## Computed elastic constant C12 and Debye temperature across crystals that contain tantalum

Below are the elastic constant C12 and Debye temperature for 10 crystals that contain tantalum, calculated with PET-MAD-S 1.6 as implemented in UPET.

| crystal | structure | C12 (GPa) | elastic Debye temperature (K) |
|---|---|---|---|
| Ta4CN | P312 | 158.99 | 398.9 |
| TaWCN | R3m | 226.31 | 377.9 |
| Ta3NbC2 | P3m1 | 139.03 | 394.8 |
| TaW2CN2 | P-6m2 | 177.59 | 499.7 |
| Ta2NbRu4W | P4mm | 117.99 | 247.5 |
| Ta2Al5Cu | P4/mmm | 103.92 | 504.5 |
| Ta6NbC7 | R-3m | 132.01 | 474.0 |
| TaNbB2 | P4/mmm | 198.06 | 547.1 |
| TaVGe | P3m1 | 118.44 | 284.7 |
| TaRh3 | Cu3Au type | 167.22 | 433.4 |

Of all the entries, TaWCN shows the highest elastic constant C12 (226.31 GPa) and Ta2Al5Cu the lowest (103.92 GPa). The elastic constant C12 does not follow the Debye temperature in any clear way in this set. Splitting the table, the 3 crystals that contain nitrogen come to a mean elastic constant C12 of 187.63 GPa, and the others to 139.52 GPa. TaW2CN2 and Ta2Al5Cu are close in Debye temperature (499.7 K compared with 504.5 K) while their elastic constant C12 values, 177.59 GPa and 103.92 GPa, are well apart.